Crystals that contain copper compared by shear modulus, mean nearest-neighbour distance and Debye temperature

For 17 crystals that contain copper, the table gives the shear modulus, mean nearest-neighbour distance and Debye temperature as calculated with LDA in SIESTA.

| crystal | shear modulus (GPa) | mean nearest-neighbour distance (Å) | elastic Debye temperature (K) |
|---|---|---|---|
| Li2CuPb (F-43m) | 33 | 2.72 | 277.12 |
| Li2CuGe (F-43m) | 52 | 2.53 | 456.13 |
| Cu4Br3Cl (P-43m) | 10 | 2.32 | 169.93 |
| CuPdO2 (R-3m) | 54 | 1.93 | 399.21 |
| CuBr (zinc blende) | 10 | 2.40 | 165.66 |
| NaCu2 (cubic Laves) | 45 | 2.61 | 379.24 |
| Cu4ICl3 (P-43m) | 11 | 2.32 | 184.22 |
| Al2Cu2TeS3 (C2) | 33 | 2.30 | 342.23 |
| Al2CuAgS4 (I-4) | 27 | 2.29 | 333.40 |
| SrHfCu10 (P6/mmm) | 57 | 2.48 | 348.09 |
| Al2CuAsSe2 (I-4m2) | 32 | 2.40 | 317.48 |
| NaCuS (P4/nmm) | 35 | 2.52 | 385.25 |
| Mg2Cu (antifluorite) | 10 | 2.66 | 219.27 |
| Zn3CuS4 (P-43m) | 25 | 2.26 | 304.38 |
| Li2CuSb (F-43m) | 44 | 2.68 | 377.50 |
| HfAlCu2 (Heusler) | 63 | 2.63 | 351.15 |
| CuAg2Sn (Pmm2) | 35 | 2.79 | 247.91 |

The shear modulus separates Al2Cu2TeS3 (33 GPa) clearly from SrHfCu10 (57 GPa), even though their values of Debye temperature are nearly equal at 342.23 K and 348.09 K. The Debye temperature and the shear modulus follow a common tendency, with a higher Debye temperature generally going with a higher shear modulus. Compared with CuAg2Sn, Al2CuAgS4 has a higher Debye temperature (333.40 K against 247.91 K) but a lower shear modulus (27 GPa against 35 GPa), contrary to the trend. The comparison of NaCuS with SrHfCu10 yields another exception. Here NaCuS shows the higher Debye temperature, 385.25 K against 348.09 K, and nonetheless its shear modulus is lower, 35 GPa against 57 GPa. These calculations do not establish that every crystal listed can be synthesised. Some are known only as theoretical structures.